Calculated defect formation energy and gap between filled and empty levels for fluorine vacancies

The table lists the defect formation energy and gap between filled and empty levels of 10 fluorine vacancies. We calculate all values with r2SCAN in the unnamed code.

```
crystal	crystal structure	defect	defect formation energy (eV)	gap between filled and empty levels (eV)
RbBe2BO3F2	R32	F vacancy, cell of 35 atoms	7.013	1.109
ZnF2	Pbcn	F vacancy, cell of 23 atoms	5.783	0.000
LuSc2F9	Cmmm	F vacancy (site 3 of 4), cell of 23 atoms	6.801	0.976
CsHgF3	P4/mmm	F vacancy (site 1 of 2), +2% biaxial strain in the (001) plane, cell of 29 atoms	3.489	0.000
SrCa2F6	I4/mmm	F vacancy (10-fold site), cell of 35 atoms	6.949	1.041
Rb3KH2F2	I4/mmm	F vacancy, cell of 31 atoms	6.336	0.934
KMgF3	cubic perovskite	F vacancy, cell of 39 atoms	7.244	1.452
BaAlGeF	P4/nmm	F vacancy, cell of 31 atoms	5.874	0.000
K2SiF6	Fm-3m	F vacancy, cell of 35 atoms	6.620	2.233
LaOF	R-3m	F vacancy, cell of 23 atoms	6.675	1.000
```

Most crystals follow one pattern here: the larger the gap between filled and empty levels, the higher the defect formation energy. The F vacancy in K2SiF6 does not follow this trend. Its gap between filled and empty levels is larger than that of the F vacancy in SrCa2F6 (2.233 eV against 1.041 eV), but its defect formation energy is lower (6.620 eV against 6.949 eV). At 7.244 eV, the defect formation energy of the F vacancy in KMgF3 is the highest defect formation energy in the table. The lowest defect formation energy belongs to the F vacancy in CsHgF3, with 3.489 eV.

These energies describe neutral defects, with atoms exchanged with the pure elements.